The following entries cover 9 lithium interstitials. Their maximum shift of a host atom, defect formation energy and maximum gap near the Fermi level are calculated values, obtained with PBEsol in the unnamed code.

<table>
<tr><th>crystal</th><th>crystal structure</th><th>defect</th><th>max. shift of a host atom (Å)</th><th>defect formation energy (eV)</th><th>max. gap near the Fermi level (eV)</th></tr>
<tr><td>ZnO</td><td>P4_2/mnm</td><td>Li interstitial, cell of 33 atoms</td><td>0.306</td><td>−0.619</td><td>0.7</td></tr>
<tr><td>LiLa2FeO6</td><td>R-3</td><td>Li interstitial, cell of 41 atoms</td><td>0.456</td><td>−0.292</td><td>0.7</td></tr>
<tr><td>Sc3Al3GaIn4BN12</td><td>P3</td><td>Li interstitial, cell of 25 atoms</td><td>0.228</td><td>0.945</td><td>1.0</td></tr>
<tr><td>GaCuSiSe4</td><td>I-4</td><td>Li interstitial, cell of 36 atoms</td><td>0.205</td><td>−0.215</td><td>1.4</td></tr>
<tr><td>AlGa2N3</td><td>P6_3mc</td><td>Li interstitial, cell of 49 atoms</td><td>0.106</td><td>2.515</td><td>2.3</td></tr>
<tr><td>La5YO9</td><td>Cm</td><td>Li interstitial, cell of 31 atoms</td><td>0.236</td><td>1.843</td><td>3.2</td></tr>
<tr><td>ZrO2</td><td>P4_2/nmc</td><td>Li interstitial, cell of 49 atoms</td><td>0.169</td><td>1.507</td><td>4.0</td></tr>
<tr><td>Li3AsO4</td><td>Pmn2_1</td><td>Li interstitial, cell of 33 atoms</td><td>0.346</td><td>0.979</td><td>4.1</td></tr>
<tr><td>LiF</td><td>rock salt</td><td>Li interstitial, cell of 55 atoms</td><td>0.389</td><td>5.083</td><td>9.0</td></tr>
</table>

There is a general tendency for the maximum gap near the Fermi level to be larger in crystals with a higher defect formation energy. One exception is the Li interstitial in AlGa2N3: its defect formation energy of 2.515 eV is higher than the 0.979 eV of the Li interstitial in Li3AsO4, but its maximum gap near the Fermi level, 2.3 eV, is smaller than that of the Li interstitial in Li3AsO4, 4.1 eV.